Calculated heat capacity at 300 K, Poisson's ratio, Grüneisen parameter and Young's modulus of crystals of space group Pm-3m

This table gives the heat capacity at 300 K, Poisson's ratio, Grüneisen parameter and Young's modulus of 11 crystals of space group Pm-3m. The figures were calculated, using PBEsol within VASP.

| crystal | isobaric heat capacity at 300 K (J/(K·mol of atoms)) | Poisson's ratio | Grüneisen parameter at 300 K | Young's modulus (GPa) |
|---|---|---|---|---|
| NiIr3Si8 | 22.2 | 0.3841 | 1.653 | 131.2 |
| La3YS4 | 23.9 | 0.2932 | 1.741 | 115.2 |
| La4SeS3 | 24.3 | 0.2921 | 1.670 | 108.5 |
| La4PS3 | 24.0 | 0.2728 | 1.563 | 119.9 |
| LaSc3P4 | 23.0 | 0.2414 | 1.573 | 138.6 |
| Ti3InC | 21.5 | 0.2402 | 1.356 | 247.8 |
| LaY3As4 | 24.2 | 0.2361 | 1.487 | 124.5 |
| ZrTi3N4 | 19.4 | 0.2354 | 1.857 | 453.5 |
| Ca3MgS4 | 23.8 | 0.2258 | 2.143 | 106.2 |
| ZrTi3C4 | 18.0 | 0.2117 | 1.645 | 435.7 |
| HfTi3C4 | 17.9 | 0.2110 | 1.630 | 449.1 |

The heat capacity at 300 K ranges from 17.9 J/(K·mol of atoms) for HfTi3C4 up to 24.3 J/(K·mol of atoms) for La4SeS3. As a general trend, a crystal with a higher Young's modulus tends to have a lower heat capacity at 300 K. The trend does not hold for LaY3As4 and Ca3MgS4. Although the Young's modulus of LaY3As4 is higher (124.5 GPa against 106.2 GPa), its heat capacity at 300 K of 24.2 J/(K·mol of atoms) is higher than the 23.8 J/(K·mol of atoms) of Ca3MgS4. If we separate out the 4 crystals that contain titanium, their mean heat capacity at 300 K comes to 19.2 J/(K·mol of atoms), compared with 23.6 J/(K·mol of atoms) for the rest.